**Calculated values of surface energy and band gap across films that contain arsenic**

This data set lists the surface energy and band gap of 15 films that contain arsenic, all calculated with PBE in PySCF.

| crystal | crystal structure | film | surface energy (J/m²) | band gap (eV) |
|---|---|---|---|---|
| AlGaAsN(11-20) | P3m1 | 3.6 Å | 0.09 | 2.235 |
| InAs(11-20) | wurtzite | 4.4 Å | 0.34 | 1.831 |
| In2SbAs(11-20) | R3m | 9.1 Å | 0.35 | 0.686 |
| AlGaSbAs(11-20) | P3m1 | 4.2 Å | 0.40 | 1.652 |
| AlIn2As3(100) | I-4m2 | 4.3 Å | 0.43 | 1.581 |
| In3AsP2(100) | I-4m2 | 4.3 Å | 0.43 | 1.654 |
| Al2SbAs(11-20) | R3m | 10.6 Å | 0.57 | 0.555 |
| AgAs2(001) | Pnnm | 11.3 Å | 0.57 | 0.000 |
| Ba2AlAs(010) | Amm2 | 12.7 Å | 0.63 | 0.000 |
| Al2AsP(11-20) | P3m1 | 11.9 Å | 0.72 | 1.633 |
| PdAs2(001) | Pa-3 | 9.1 Å | 0.76 | 0.000 |
| AlAs(110) | zinc blende | 6.1 Å | 0.77 | 0.306 |
| Al3AsP2(010) | Imm2 | 5.9 Å | 0.96 | 0.201 |
| LaAs(110) | rock salt | 11.0 Å | 1.14 | 0.000 |
| TaAs(100) | I4_1md | 5.2 Å | 2.30 | 0.000 |

The 4 crystals that contain indium have a mean band gap of 1.438 eV, compared with 0.598 eV for the rest. Across the table, crystals with a higher surface energy tend to have a smaller band gap, although the trend is not strict. One departure from this trend is AlAs(110): its surface energy of 0.77 J/m² is higher than that of AgAs2(001) (0.57 J/m²), yet its band gap, 0.306 eV, is larger than the 0.000 eV of AgAs2(001).